Using GPAW and the PW91 method, we computed the band gaps for 15 crystals that contain sodium, and the table gathers them in one place. The atomic positions and cell shapes come from an earlier relaxation with PBEsol, a different method from the one used for the values themselves. The mean atomic mass in the table is not a result of the calculations. It follows directly from the chemical formula.

<table>
<tr><th>crystal</th><th>structure</th><th>band gap (eV)</th><th>mean atomic mass (u)</th></tr>
<tr><td>NaTiO2</td><td>R-3m</td><td>0.000</td><td>25.7</td></tr>
<tr><td>Na2TaNbO6</td><td>R3</td><td>2.646</td><td>41.6</td></tr>
<tr><td>NaLi2F3</td><td>P2/m</td><td>7.626</td><td>15.6</td></tr>
<tr><td>NaMgPt4</td><td>P-6</td><td>0.000</td><td>137.9</td></tr>
<tr><td>NaLiGa2Te4</td><td>I-42m</td><td>0.547</td><td>85.0</td></tr>
<tr><td>NaSrAs</td><td>P-62m</td><td>0.962</td><td>61.8</td></tr>
<tr><td>Na2SrCdSb2</td><td>Pmc2_1</td><td>0.262</td><td>81.6</td></tr>
<tr><td>Na2Se</td><td>antifluorite</td><td>2.112</td><td>41.7</td></tr>
<tr><td>NaHO</td><td>P2_1/m</td><td>3.195</td><td>13.3</td></tr>
<tr><td>Na4MgCd</td><td>I422</td><td>0.000</td><td>38.1</td></tr>
<tr><td>Na2CO3</td><td>C2/m</td><td>4.157</td><td>17.7</td></tr>
<tr><td>Na2MgC2O6</td><td>R-3</td><td>4.525</td><td>17.3</td></tr>
<tr><td>Ba6NaLiN2</td><td>P-6m2</td><td>0.000</td><td>88.2</td></tr>
<tr><td>Na4Mn4As3P</td><td>P4mm</td><td>0.180</td><td>47.3</td></tr>
<tr><td>Na2LiTe3</td><td>Cmcm</td><td>0.000</td><td>72.6</td></tr>
</table>

There is a general tendency in the table for a larger band gap to go along with a lower mean atomic mass. Compare NaLiGa2Te4 and NaTiO2: the band gap is larger for NaLiGa2Te4 (0.547 eV, against 0.000 eV), while the mean atomic mass is higher (85.0 u, against 25.7 u).